Volume per atom and basal-plane product of resistivity and mean free path of crystals of two elements

Here we look at 7 crystals of two elements. Their volume per atom and basal-plane product of resistivity and mean free path were calculated with PBE in VASP and are given in the table.

| crystal | structure | volume per atom (Å³) | basal-plane product of resistivity and mean free path (×10⁻¹⁶ Ω m²) |
|---|---|---|---|
| IrRu4 | I4/mmm | 13.95 | 4.0 |
| AuMo2 | P-3m1 | 16.53 | 11.4 |
| ScCu | CsCl type | 17.36 | 9.8 |
| Al2Cu | CdI2 type | 14.76 | 8.7 |
| Al3Cu | P4/mmm | 15.08 | 6.7 |
| LiMg5 | P-62m | 22.20 | 13.3 |
| CoIr | P4/mmm | 12.61 | 4.2 |

Crystals with a larger volume per atom mostly have a larger basal-plane product of resistivity and mean free path as well. IrRu4 and CoIr go against this. Although IrRu4 has the larger volume per atom of the two, 13.95 Å³ against 12.61 Å³, its basal-plane product of resistivity and mean free path is smaller, 4.0 ×10⁻¹⁶ Ω m² against 4.2 ×10⁻¹⁶ Ω m². The largest volume per atom belongs to LiMg5 (22.20 Å³). The smallest volume per atom belongs to CoIr (12.61 Å³).